# Calculated densities of states near the Fermi level for crystals that contain aluminium

Using VASP 6.6.1 with revPBE, we computed the densities of states near the Fermi level of 9 crystals that contain aluminium. The table summarizes the results. Before these calculations, the crystal structures were relaxed with PBEsol. Mean atomic mass is set by the formula alone and is not a calculated quantity.

| crystal | structure | DOS within 0.2 eV of the Fermi level (states/eV per atom) | mean atomic mass (u) |
|---|---|---|---|
| TaAlS4 | Cmmm | 0.16 | 56.03 |
| Al4CuAg | Cmmm | 0.30 | 46.56 |
| YAl2Ge2 | P-3m1 | 0.31 | 57.63 |
| Al4CuPt | Cmmm | 0.33 | 61.09 |
| Al4CuIr | Cmmm | 0.37 | 60.62 |
| Al4CuRh | I422 | 0.38 | 45.73 |
| Al4CuRh | Cmmm | 0.40 | 45.73 |
| ScTiAl2O6 | R3 | 0.47 | 24.28 |
| ScAl2RuO6 | R3 | 0.55 | 29.60 |

Crystals with a higher density of states near the Fermi level tend to have a lower mean atomic mass. Al4CuPt runs against this trend: its density of states near the Fermi level is higher than that of TaAlS4 (0.33 states/eV per atom against 0.16 states/eV per atom), yet its mean atomic mass, at 61.09 u, is higher than the 56.03 u of TaAlS4. Of all entries, ScAl2RuO6 has the highest density of states near the Fermi level, at 0.55 states/eV per atom, and TaAlS4 the lowest, at 0.16 states/eV per atom.